**Results for films with (001) faces that contain tungsten: mean nearest-neighbour distance and surface energy**

Each of the 7 films with (001) faces that contain tungsten in the table was calculated with SevenNet-l3i5 in SevenNet, and the columns give the resulting mean nearest-neighbour distance and surface energy.

```
crystal          crystal structure    film  mean nearest-neighbour distance (Å)  surface energy (J/m²)
WMo2Si2Ge4(001)               C2/m   6.2 Å                                 2.57                    1.2
WP(001)                       Pnma  12.5 Å                                 2.45                    1.7
TaW2(001)                     Fmmm  13.5 Å                                 2.70                    2.9
W(001)                         bcc  11.1 Å                                 2.70                    5.7
ReW2(001)                     Fmmm  19.9 Å                                 2.69                    3.2
TiW2(001)                     Fmmm  20.0 Å                                 2.69                    2.9
WSi2(001)                   I4/mmm   3.9 Å                                 2.57                    1.2
```

The mean nearest-neighbour distance generally follows the surface energy: a higher surface energy mostly comes with a larger mean nearest-neighbour distance. WP(001) has a higher surface energy than WMo2Si2Ge4(001) (1.7 J/m² against 1.2 J/m²), yet its mean nearest-neighbour distance is smaller: 2.45 Å against 2.57 Å.